### Calculated degree of spin polarisation near the Fermi level, maximum atomic spin moment and density of states near the Fermi level of crystals that contain iron

This table covers 6 crystals that contain iron. For each, it gives the degree of spin polarisation near the Fermi level, maximum atomic spin moment and density of states near the Fermi level. We calculated them with LDA in Quantum ESPRESSO.

| crystal | degree of spin polarisation (%) | max. spin moment of an atom (μB) | DOS within 0.2 eV of the Fermi level (states/eV per atom) |
|---|---|---|---|
| CrCdFeCo (F-43m) | 43.1 | 2.57 | 1.3 |
| FeNi4 (Immm) | 69.5 | 2.51 | 1.2 |
| MnFe2Ge (Heusler) | 94.5 | 2.38 | 1.0 |
| FePb (P6/mmm) | 23.9 | 2.09 | 0.9 |
| La2MnFeO6 (Fm-3m) | 55.1 | 2.46 | 0.4 |
| CaFeO3 (cubic perovskite) | 34.5 | 2.31 | 0.2 |

The density of states near the Fermi level and the maximum atomic spin moment tend to rise together. A higher density of states near the Fermi level usually goes with a larger maximum atomic spin moment. An exception is MnFe2Ge. Its density of states near the Fermi level of 1.0 states/eV per atom is higher than the 0.4 states/eV per atom of La2MnFeO6. Its maximum atomic spin moment of 2.38 μB is smaller than the 2.46 μB of La2MnFeO6. CrCdFeCo has the largest maximum atomic spin moment in the table, 2.57 μB. FePb has the smallest, 2.09 μB.